### Table of maximum shift of a host atom, defect formation energy and density of states near the Fermi level for magnesium vacancies

7 magnesium vacancies listed. Their maximum shift of a host atom, defect formation energy and density of states near the Fermi level were calculated with PBEsol, run in VASP.

| crystal | crystal structure | defect | max. shift of a host atom (Å) | defect formation energy (eV) | DOS within 0.4 eV of the Fermi level (states/eV per atom) |
|---|---|---|---|---|---|
| Mg2ZnHgO4 | P4/mmm | Mg vacancy, cell of 31 atoms | 0.22 | 3.829 | 0.13 |
| Mg5TeS4 | R-3m | Mg vacancy (site 2 of 3), cell of 29 atoms | 0.40 | 2.736 | 0.15 |
| MgHf | R-3m | Mg vacancy, cell of 31 atoms | 0.08 | 1.937 | 0.83 |
| Y2Mg | R32 | Mg vacancy, cell of 23 atoms | 0.08 | 1.628 | 1.33 |
| Mg | hcp | Mg vacancy, cell of 35 atoms | 0.03 | 0.899 | 0.41 |
| Mg3Cu5 | C222 | Mg vacancy (next to 8 Cu and 4 Mg), cell of 31 atoms | 0.37 | 0.847 | 0.32 |
| Mg5In | P-62m | Mg vacancy (next to 3 In and 9 Mg), cell of 35 atoms | 0.09 | 0.512 | 0.37 |

Maximum shift of a host atom runs from 0.03 Å for the Mg vacancy in Mg up to 0.40 Å for the Mg vacancy in Mg5TeS4. Crystals with a higher density of states near the Fermi level mostly have a smaller maximum shift of a host atom. Not without exceptions. Not all pairs follow. For the Mg vacancy in Y2Mg, density of states near the Fermi level is 1.33 states/eV per atom and maximum shift of a host atom is 0.08 Å. For the Mg vacancy in Mg, density of states near the Fermi level is 0.41 states/eV per atom and maximum shift of a host atom is 0.03 Å. So the higher density of states near the Fermi level comes with the larger maximum shift of a host atom here. All defects here are neutral. Energies refer to exchange of atoms with the pure elements.